Calculations with MACE-MPA-0 in MACE gave the maximum zone-centre phonon frequency without LO shift and mean nearest-neighbour distance shown here for 12 crystals that contain arsenic. The mean atomic mass derives from the composition alone and was not part of the calculations.

```
crystal,structure,"max. phonon at Γ, no LO shift (cm⁻¹)",mean atomic mass (u),mean nearest-neighbour distance (Å)
V2AsPO8,I-4,1070.28,28,1.678
NaTi2AsC,P4mm,473.62,41,2.284
AlBAs2,P-3m1,224.80,47,2.436
Al3Sb2AsP4,R3m,402.43,52,2.442
FeSiAs,half-Heusler,191.44,53,2.390
GaAs,R-3m,219.03,72,2.487
CeAsP,P4/nmm,225.96,82,2.816
GaInAs2,R3m,238.14,84,2.540
GaIn3As4,Cm,220.76,89,2.593
ZrHf3AsC3,Pmmm,563.72,92,2.348
TmAs,rock salt,156.93,122,2.876
ScIr6AsP3,P-6,455.07,124,2.334
```

A larger mean nearest-neighbour distance mostly goes with a lower maximum zone-centre phonon frequency without LO shift in this set. An exception is CeAsP: its mean nearest-neighbour distance is larger than that of FeSiAs (2.816 Å against 2.390 Å), but its maximum zone-centre phonon frequency without LO shift is higher (225.96 cm⁻¹ against 191.44 cm⁻¹). The highest maximum zone-centre phonon frequency without LO shift in the table belongs to V2AsPO8 (1070.28 cm⁻¹), the lowest maximum zone-centre phonon frequency without LO shift to TmAs (156.93 cm⁻¹).